Every value in the table below is a calculated one: VASP was used with r2SCAN to obtain the electron affinity and minimum direct gap of 7 films that contain selenium. Before these calculations, the structures had been relaxed with another method, LDA.

| crystal | crystal structure | film | electron affinity (eV) | minimum direct gap (eV) |
|---|---|---|---|---|
| K2Se(111) | antifluorite | 17.2 Å | 0.85 | 2.7 |
| Mg2SeS(11-20) | R3m | 18.2 Å | 2.91 | 3.6 |
| MgZnSe2(11-20) | R3m | 4.0 Å | 3.01 | 3.3 |
| LiBSe2(11-20) | P3m1 | 8.8 Å | 3.06 | 1.6 |
| BiSeI(010) | Pnma | 8.4 Å | 4.09 | 2.1 |
| Hg2TeSe(11-20) | P3m1 | 8.8 Å | 4.27 | 1.1 |
| GaTlSe2(100) | I4/mcm | 11.7 Å | 4.81 | 0.9 |

- GaTlSe2(100) stands out with the largest electron affinity in the table (4.81 eV), while the smallest electron affinity belongs to K2Se(111) (0.85 eV).
- The electron affinity runs against the minimum direct gap here. In most pairs of crystals, the one with the larger minimum direct gap has the smaller electron affinity.
- Mg2SeS(11-20) and K2Se(111) are an example that does not fit. Although the minimum direct gap of Mg2SeS(11-20) is larger (3.6 eV, versus 2.7 eV for K2Se(111)), its electron affinity is larger (2.91 eV, versus 0.85 eV).